## A look at the outward shift of the neighbours and density of states near the Fermi level of point defects in crystals that contain calcium

For this comparison I took 16 point defects in crystals that contain calcium and calculated their outward shift of the neighbours and density of states near the Fermi level with PBEsol, using the unnamed code.

| crystal | crystal structure | defect | mean outward shift of neighbours (Å) | DOS within 0.4 eV of the Fermi level (states/eV per atom) |
|---|---|---|---|---|
| CaMn2Si4O12 | C2 | O vacancy (site 2 of 6), cell of 37 atoms | -0.223 | 0.07 |
| CaAu5 | F-43m | Ca vacancy, cell of 23 atoms | -0.034 | 0.23 |
| CaSi2 | R-3m | Si vacancy (site 2 of 2), cell of 23 atoms | 0.066 | 0.27 |
| Ca3As2P | P-62m | Ca vacancy (site 2 of 2), cell of 35 atoms | 0.058 | 0.27 |
| Ca2Al3As3 | P4mm | Al vacancy (10-fold site), cell of 31 atoms | 0.053 | 0.30 |
| Ca2Al7Cu | P4mm | Ca vacancy (next to 16 Al), cell of 39 atoms | -0.032 | 0.31 |
| SrCaCu2P2 | P-3m1 | Ca-on-Cu antisite, cell of 24 atoms | 0.119 | 0.31 |
| CaHfAg2Sb4 | P4mm | Sb vacancy (next to 2 Ca, 2 Hf and 6 Sb), cell of 31 atoms | -0.057 | 0.37 |
| Ca3InO | Pm-3m | In vacancy, cell of 34 atoms | 0.064 | 0.47 |
| CaAl2Ni3 | P6/mmm | Al-on-Ni antisite, cell of 36 atoms | 0.034 | 0.48 |
| CaNi3O4 | Pm-3n | O vacancy, cell of 31 atoms | -0.008 | 0.50 |
| CaIrO3 | Cmcm | O vacancy (5-fold site), cell of 29 atoms | -0.095 | 0.50 |
| CaMg2 | P6_3/mmc | Mg vacancy (12-fold site), cell of 35 atoms | -0.002 | 0.67 |
| CaFe2As2 | I4/mmm | Ca-on-Fe antisite, cell of 25 atoms | 0.265 | 0.73 |
| Ca3La3Pb2 | R-3m | La vacancy, cell of 31 atoms | -0.143 | 0.89 |
| BaSrCa8 | P4/m | Ca vacancy (next to 1 Ba, 9 Ca and 2 Sr), cell of 29 atoms | -0.022 | 1.29 |

In this table I find no clear connection between the density of states near the Fermi level and the outward shift of the neighbours. The densities of states near the Fermi level range from 0.07 states/eV per atom for the O vacancy in CaMn2Si4O12 up to 1.29 states/eV per atom for the Ca vacancy in BaSrCa8.